### Calculated electron affinity and band gap of films with (11-20) faces

The table lists the electron affinity and band gap of 17 films with (11-20) faces, calculated with LAK in VASP 6.6.1. All structures were first relaxed with PBEsol.

| crystal | crystal structure | film | electron affinity (eV) | band gap (eV) |
|---|---|---|---|---|
| Cs2BrCl(11-20) | R-3m | 5.0 Å | 1.0 | 4.82 |
| CsInO2(11-20) | P6_3/mmc | 8.5 Å | 1.6 | 2.08 |
| RbSrCO3F(11-20) | – | 8 Å, O at the surface | 1.6 | 4.05 |
| ScN(11-20) | P6_3/mmc | 9.2 Å | 2.1 | 1.21 |
| Rb3Sr3Se2C3O7F3(11-20) | – | 8 Å, Se at the surface | 2.2 | 3.05 |
| MgO(11-20) | P6_3/mmc | 5.2 Å | 2.2 | 3.46 |
| YHSe(11-20) | P-6m2 | 7.6 Å | 3.1 | 2.17 |
| ScTlSe2(11-20) | R-3m | 7.8 Å | 3.4 | 1.64 |
| HgCdTe2(11-20) | R3m | 4.6 Å | 3.4 | 1.82 |
| Mg3P2(11-20) | P-3m1 | 6.2 Å | 3.5 | 1.31 |
| AlSb(11-20) | – | 11 Å, Sb at the surface | 3.7 | 1.51 |
| GaInSb2(11-20) | P3m1 | 8.9 Å | 3.7 | 1.18 |
| Ga3SbAs2(11-20) | P3m1 | 8.3 Å | 3.8 | 1.19 |
| Ga5As4P(11-20) | R3m | 7.9 Å | 3.9 | 1.46 |
| Mg2ZnCdS4(11-20) | R-3m | 7.4 Å | 3.9 | 1.67 |
| Ga4InP5(11-20) | R3m | 7.8 Å | 4.0 | 1.77 |
| MgSnN2(11-20) | P3m1 | 5.1 Å | 4.8 | 0.60 |

Crystals with a larger electron affinity mostly have a smaller band gap. This does not hold for Ga4InP5(11-20) and ScN(11-20). The electron affinity of Ga4InP5(11-20), 4.0 eV, exceeds the 2.1 eV of ScN(11-20), but the band gap of Ga4InP5(11-20) is larger: 1.77 eV against 1.21 eV. A further counterexample is Mg2ZnCdS4(11-20) compared with Mg3P2(11-20). Its electron affinity is larger (3.9 eV against 3.5 eV), and its band gap is nevertheless larger (1.67 eV against 1.31 eV). Mean band gap: 3.16 eV for the 4 crystals that contain oxygen, 1.72 eV for the rest.